This table holds calculated net spin moment per atom, volume per atom, formation energy and density for 6 crystals that contain copper. The method was BLYP, and the program was SIESTA.

<table>
<tr><th>crystal</th><th>net moment per atom (μB)</th><th>volume per atom (Å³)</th><th>formation energy (eV/atom)</th><th>density (g/cm³)</th></tr>
<tr><td>Cu3RhN (Pm-3m)</td><td>0.1</td><td>12.1</td><td>0.26</td><td>8.42</td></tr>
<tr><td>CoCu (NiAs type)</td><td>0.8</td><td>11.8</td><td>0.14</td><td>8.58</td></tr>
<tr><td>Co3Cu (C2/m)</td><td>1.2</td><td>11.6</td><td>0.10</td><td>8.58</td></tr>
<tr><td>ZnIn4CuO8 (F-43m)</td><td>0.1</td><td>14.0</td><td>−1.37</td><td>6.09</td></tr>
<tr><td>V2CuO6 (C2/m)</td><td>0.1</td><td>13.4</td><td>−2.11</td><td>3.59</td></tr>
<tr><td>AlInCu2F8 (Immm)</td><td>0.0</td><td>14.2</td><td>−2.41</td><td>4.10</td></tr>
</table>

Where the volume per atom is larger, the net spin moment per atom is mostly smaller. The largest net spin moment per atom is that of Co3Cu, at 1.2 μB, and the smallest is that of AlInCu2F8, at 0.0 μB.